### Crystals that contain copper compared by electron mean free path at 300 K, electron–phonon coupling constant, c-axis phonon-limited resistivity at 300 K and elastic constant C13

The table below lists the calculated electron mean free path at 300 K, electron–phonon coupling constant, c-axis phonon-limited resistivity at 300 K and elastic constant C13 of 6 crystals that contain copper. All values were obtained with r2SCAN in the unnamed plane-wave code.

| crystal | structure | electron mean free path at 300 K (nm) | electron–phonon coupling λ | c-axis phonon-limited resistivity at 300 K (μΩ cm) | C13 (GPa) |
|---|---|---|---|---|---|
| CaCuO2 | P4/mmm | 31.0 | 0.1 | 260.0 | 34 |
| LaCu2 | P6/mmm | 6.2 | 0.5 | 28.2 | 52 |
| Ta2CuW | P4/mmm | 3.7 | 0.7 | 27.7 | 157 |
| CuIr3 | P-6m2 | 3.9 | 0.5 | 22.6 | 194 |
| AlNiCu | P3m1 | 11.9 | 0.2 | 6.2 | 93 |
| AlCu | R-3m | 15.9 | 0.3 | 6.1 | 67 |

A higher elastic constant C13 usually goes along with a shorter electron mean free path at 300 K, although the pattern is not strict. The tendency does not hold everywhere. For CuIr3, the elastic constant C13 is 194 GPa, above the 157 GPa of Ta2CuW, but the electron mean free path at 300 K of CuIr3, 3.9 nm, is longer than that of Ta2CuW, 3.7 nm. The elastic constant C13 ranges from 34 GPa for CaCuO2 to 194 GPa for CuIr3.